### Summary of electron affinity, band gap and ionisation energy for films that contain oxygen

The following table gives the electron affinity, band gap and ionisation energy of 9 films that contain oxygen, as calculated in VASP with optB86b-vdW. Structural relaxation was done in advance with PBEsol, and these calculations start from the relaxed structures.

\begin{tabular}{lrrrrr}
\hline
crystal & crystal structure & film & electron affinity (eV) & band gap (eV) & ionisation energy (eV) \\
\hline
Ba2SO(11-20) & R-3m & 6.2 Å & 2.263 & 1.484 & 3.7 \\
TiO2(100) & P4\_2/mnm & 6.9 Å & 5.829 & 2.147 & 8.0 \\
NaAlO2(11-20) & R-3m & 4.3 Å & 2.629 & 2.222 & 4.9 \\
MgZnO2(11-20) & P3m1 & 6.5 Å & 3.699 & 2.241 & 5.9 \\
NbInO4(001) & P2/c & 10.3 Å & 4.213 & 2.708 & 6.9 \\
Ga2O3(0001) & R-3c & 9.0 Å & 4.235 & 2.908 & 7.1 \\
YVO4(100) & I4\_1/amd & 3.6 Å & 3.848 & 3.312 & 7.2 \\
MgO(001) & – & 10 Å, Mg at the surface & 1.946 & 3.485 & 5.4 \\
ZrSiO4(101) & I4\_1/a & 12.9 Å & 2.502 & 3.539 & 6.0 \\
\hline
\end{tabular}

In most cases, a larger electron affinity goes together with a higher ionisation energy. Compare Ba2SO(11-20) and MgO(001): the electron affinity is larger for Ba2SO(11-20) (2.263 eV as opposed to 1.946 eV), yet the ionisation energy of Ba2SO(11-20) is lower, at 3.7 eV against 5.4 eV. At the upper end of the electron affinity values is TiO2(100), with 5.829 eV. At the lower end is MgO(001), with 1.946 eV.